Mean nearest-neighbour distance and elastic constant C11 across crystals of space group Pa-3

The values in this table are mean nearest-neighbour distance and elastic constant C11 for 6 crystals of space group Pa-3, calculated in GPAW at the PBEsol level.

| crystal | mean nearest-neighbour distance (Å) | C11 (GPa) |
|---|---|---|
| GaAs | 2.4396 | 121.5 |
| AlAs | 2.4293 | 125.2 |
| InAs | 2.6199 | 91.4 |
| HgSe2 | 2.5253 | 50.9 |
| SnO2 | 2.0842 | 349.7 |
| CdSe2 | 2.5156 | 82.2 |

Of all the entries, SnO2 comes out with the highest elastic constant C11 (349.7 GPa) and HgSe2 with the lowest (50.9 GPa). On the whole, the elastic constant C11 goes down as the mean nearest-neighbour distance goes up: where the mean nearest-neighbour distance is larger, the elastic constant C11 is usually lower. An example that does not fit is InAs against HgSe2: 2.6199 Å against 2.5253 Å in mean nearest-neighbour distance, but 91.4 GPa against 50.9 GPa in elastic constant C11, so the elastic constant C11 of InAs is higher.